## Crystals of three elements: formation energy and minimum direct gap

For 9 crystals of three elements, the formation energy and minimum direct gap were calculated with PBEsol, using GPAW 26.7.0. The results are given in the following table. The mean atomic mass in the table is not a result of the calculations. It follows directly from the chemical formula.

| crystal | formation energy (eV/atom) | minimum direct gap (eV) | mean atomic mass (u) |
|---|---|---|---|
| Cd2P3I (C2/c) | -0.2936 | 1.46 | 74 |
| Rb4HgP2 (R-3m) | -0.3532 | 0.93 | 86 |
| PtGeO3 (Cc) | -0.8154 | 0.71 | 63 |
| Mg4Ta2Se9 (P-3c1) | -0.8842 | 0.43 | 78 |
| Ge2CO6 (C222) | -1.2725 | 3.49 | 28 |
| SiP2O7 (P6_3/m) | -2.3326 | 6.08 | 20 |
| Mg6SO5 (P2/m) | -2.3906 | 1.93 | 21 |
| Zr3GeO8 (Cm) | -3.0074 | 3.90 | 40 |
| SrTiO3 (I4/m) | -3.0730 | 2.92 | 37 |

As a tendency, the crystals whose formation energy is higher also show a higher mean atomic mass. Against the tendency, SiP2O7 shows a higher formation energy than SrTiO3 (-2.3326 eV/atom against -3.0730 eV/atom) together with a lower mean atomic mass (20 u against 37 u). The highest formation energy in the table is that of Cd2P3I, at -0.2936 eV/atom, and the lowest is that of SrTiO3, at -3.0730 eV/atom.